# Memo on band gap, effective hole mass and effective electron mass of crystals that contain silicon

The band gap, effective hole mass and effective electron mass of 6 crystals that contain silicon are tabulated below. I obtained them from calculations with WC, carried out in PySCF. The crystal structures were relaxed beforehand with PBEsol.

| crystal | band gap (eV) | hole mass (mₑ) | electron mass (mₑ) |
|---|---|---|---|
| SiSn3C4 (P-43m) | 1.7 | 0.504 | 1.6 |
| Si3SnC4 (P-43m) | 1.8 | 0.596 | 0.5 |
| SiC (P6_3mc) | 2.0 | 0.639 | 0.5 |
| Si4SnC5 (P3m1) | 0.8 | 0.603 | 0.4 |
| Zn3SiGe2C3S3 (P31m) | 1.4 | 0.513 | 0.3 |
| VCoSi (half-Heusler) | 0.5 | 0.661 | 0.3 |

No crystal in the table exceeds SiC in band gap (2.0 eV), and none falls below VCoSi (0.5 eV). The data show a positive link between band gap and effective electron mass, although some crystals may not follow it. One exception is SiC: its band gap is larger than that of SiSn3C4 (2.0 eV against 1.7 eV), yet its effective electron mass is smaller (0.5 mₑ against 1.6 mₑ).